**Calculated electron affinity and band gap of films that contain oxygen**

The table lists electron affinity and band gap for 9 films that contain oxygen. All values were obtained from PBEsol+D3(BJ) calculations in VASP. Prior to these calculations, the geometries were relaxed using PBEsol.

```
crystal,crystal structure,film,electron affinity (eV),band gap (eV)
SnO2(0001),P3_121,12.5 Å,5.790,1.511
Bi2TeO2(101),–,"8 Å, Bi at the surface",3.189,0.955
Ba2SnPbO6(100),–,"9 Å, O at the surface",5.455,0.480
InCu3O2(0001),R-3m,13.0 Å,4.036,0.279
Mg3Zn2O5(001),Immm,7.5 Å,3.189,0.907
SiO2(110),C222_1,13.1 Å,4.914,2.049
Cu2O(111),Pn-3m,7.3 Å,4.287,0.602
Ga2O3(100),C2/m,17.9 Å,4.891,2.182
LaBiTeO2(101),–,"8 Å, La at the surface",1.204,1.204
```

With 5.790 eV, the electron affinity of SnO2(0001) is the largest in the set. At the other end, LaBiTeO2(101) has 1.204 eV. Across these crystals, band gap does not follow electron affinity in any evident way.